**Calculated volume per atom, minimum optical phonon frequency and minimum direct gap for crystals of space group P3m1**

Here, 6 crystals of space group P3m1 are listed with their volume per atom, minimum optical phonon frequency and minimum direct gap. Each value was computed with PBE in VASP 6.6.1.

| crystal | volume per atom (Å³) | min. optical phonon at Γ (cm⁻¹) | minimum direct gap (eV) |
|---|---|---|---|
| Zn3HgTe4 | 31.28 | 21.4 | 0.25 |
| CaZrSeC | 26.50 | 103.1 | 1.08 |
| SiSnP2 | 28.16 | 71.0 | 1.32 |
| MgCd2S3 | 25.05 | 40.7 | 1.52 |
| MgCdS2 | 24.56 | 64.6 | 1.92 |
| ZrHfSiO6 | 10.11 | −313.2 | 2.48 |

Crystals with a larger volume per atom tend to have a smaller minimum direct gap. This is a general trend and not a strict rule. One exception can be seen when SiSnP2 is compared with CaZrSeC. SiSnP2 has the larger volume per atom, 28.16 Å³ against 26.50 Å³. But its minimum direct gap is larger, 1.32 eV against 1.08 eV. Of all crystals in the table, Zn3HgTe4 has the largest volume per atom, at 31.28 Å³. ZrHfSiO6 has the smallest volume per atom, at 10.11 Å³. Volumes from PBE are usually a little larger than measured ones. As a result, the densities are slightly too low. In the table, a negative frequency stands for an imaginary frequency. An imaginary frequency means that the structure is not stable in this form.